**Computed density of states near the Fermi level, density and Fermi velocity for a set of crystals with the antifluorite structure**

The following table contains calculated values of density of states near the Fermi level, density and Fermi velocity for 9 crystals with the antifluorite structure. The calculations were carried out in GPAW 26.7.0 with MS2. The mean atomic mass is not calculated in the same way as the other columns. It is obtained from the formula alone.

<table>
<tr><th>crystal</th><th>DOS within 0.2 eV of the Fermi level (states/eV per atom)</th><th>density (g/cm³)</th><th>mean Fermi velocity (×10⁵ m/s)</th><th>mean atomic mass (u)</th></tr>
<tr><td>Cu2C</td><td>0.49</td><td>7.71</td><td>6.81</td><td>46.37</td></tr>
<tr><td>Sn2C</td><td>0.28</td><td>6.78</td><td>7.45</td><td>83.14</td></tr>
<tr><td>Rh2Sb</td><td>0.39</td><td>10.19</td><td>7.54</td><td>109.19</td></tr>
<tr><td>Rh2As</td><td>0.34</td><td>10.14</td><td>8.30</td><td>93.58</td></tr>
<tr><td>Rh2P</td><td>0.30</td><td>9.38</td><td>9.02</td><td>78.93</td></tr>
<tr><td>Al2Au</td><td>0.30</td><td>7.66</td><td>11.18</td><td>83.64</td></tr>
<tr><td>Ga2Au</td><td>0.29</td><td>9.96</td><td>11.49</td><td>112.14</td></tr>
<tr><td>Al2Cu</td><td>0.28</td><td>4.13</td><td>11.62</td><td>39.17</td></tr>
<tr><td>In2Au</td><td>0.32</td><td>10.32</td><td>12.03</td><td>142.20</td></tr>
</table>

In general, the density tends to be higher where the mean atomic mass is higher. This is a tendency, not a strict rule. An exception to this tendency is formed by Sn2C and Cu2C. The mean atomic mass of Sn2C is higher (83.14 u against 46.37 u), yet its density (6.78 g/cm³) is lower than that of Cu2C (7.71 g/cm³). Why is Sn2C less dense than Cu2C when its atoms are heavier? The atoms of Sn2C take up more room (20.4 Å³ compared with 10.0 Å³), and this outweighs the greater mass.